**Computed distance to the site's neighbours and change in volume per atom for point defects in crystals that contain germanium**

The following table contains calculated values of the distance to the site's neighbours and change in volume per atom for 8 point defects in crystals that contain germanium. The calculations were performed in GPAW 26.7.0 with PBE.

| crystal | crystal structure | defect | mean distance to neighbours (Å) | change in volume (%) |
|---|---|---|---|---|
| ZnGeN2 | P3m1 | 25% Al | 1.9228 | 0.4 |
| GeS | R3m | 12.5% Sb, −3% biaxial strain in the (0001) plane | 2.7256 | 6.2 |
| Si3Ge4Sn | Amm2 | C-doped, cell of 32 atoms | 2.1066 | -4.1 |
| Si4Ge7Sn | Cm | 8.33% P | 2.4531 | 0.1 |
| FeCu2GeS4 | I-42m | In-doped, cell of 32 atoms | 2.5059 | 2.6 |
| Si2GeC | R3m | Al-doped, cell of 28 atoms | 2.1500 | 0.7 |
| MnNiGe | P6_3/mmc | 8.33% Au | 2.7101 | 2.8 |
| GeSn2Te2Se | Cm | 25% I | 3.2361 | 1.1 |

Of the crystals in the table, GeS with 12.5% Sb has the largest change in volume per atom, at 6.2 %, and C-doped Si3Ge4Sn has the smallest, at -4.1 %. As a rule, though not without exceptions, the crystals with the larger distance to the site's neighbours are also those with the larger change in volume per atom. This does not hold for GeSn2Te2Se with 25% I and MnNiGe with 8.33% Au. The distance to the site's neighbours is 3.2361 Å for GeSn2Te2Se with 25% I and 2.7101 Å for MnNiGe with 8.33% Au, whereas the change in volume per atom is 1.1 % for GeSn2Te2Se with 25% I and 2.8 % for MnNiGe with 8.33% Au, so that the change in volume per atom of GeSn2Te2Se with 25% I is smaller. Separating the 3 crystals that contain silicon from the rest gives mean changes in volume per atom of -1.1 % and 2.6 %, respectively.